## Volume per atom and density of crystals that contain aluminium

For 12 crystals that contain aluminium, we worked out the volume per atom and density. The method was PBE, and the program was VASP 6.6.1. The table shows the values. We did not calculate the mean atomic mass. It comes directly from the formula of each crystal.

| crystal | structure | mean atomic mass (u) | volume per atom (Å³) | density (g/cm³) |
|---|---|---|---|---|
| Al3H | P4/mmm | 20.5 | 14.82 | 2.30 |
| ScAl4N | Amm2 | 27.8 | 19.91 | 2.32 |
| Al4Cl | P6/mmm | 28.7 | 22.58 | 2.11 |
| Al3Cl | ReO3 type | 29.1 | 40.08 | 1.21 |
| Sc3AlP | Pm | 38.6 | 23.02 | 2.78 |
| NaAl2Rh3 | P6/mmm | 64.3 | 17.15 | 6.22 |
| AlAs5 | F-43m | 66.9 | 20.00 | 5.56 |
| PrAl3Mo2 | P222_1 | 69.0 | 18.88 | 6.07 |
| Zr3Al | Im-3m | 75.2 | 23.08 | 5.41 |
| AlGa2Sb3 | P4mm | 88.6 | 24.62 | 5.98 |
| AlIn3Sb2 | P-6m2 | 102.5 | 26.65 | 6.39 |
| Ta9Al | P1 | 165.6 | 18.01 | 15.26 |

The density is highest for Ta9Al, at 15.26 g/cm³. It is lowest for Al3Cl, at 1.21 g/cm³. In most cases, a higher density goes with a higher mean atomic mass. There may be exceptions.

Compare NaAl2Rh3 with Zr3Al. The density is higher for NaAl2Rh3 (6.22 g/cm³) than for Zr3Al (5.41 g/cm³). But the mean atomic mass of NaAl2Rh3 (64.3 u) is lower than that of Zr3Al (75.2 u). The atoms of Zr3Al are heavier than those of NaAl2Rh3. Still, Zr3Al has the lower density. This is because each atom takes more space, 23.08 Å³ against 17.15 Å³.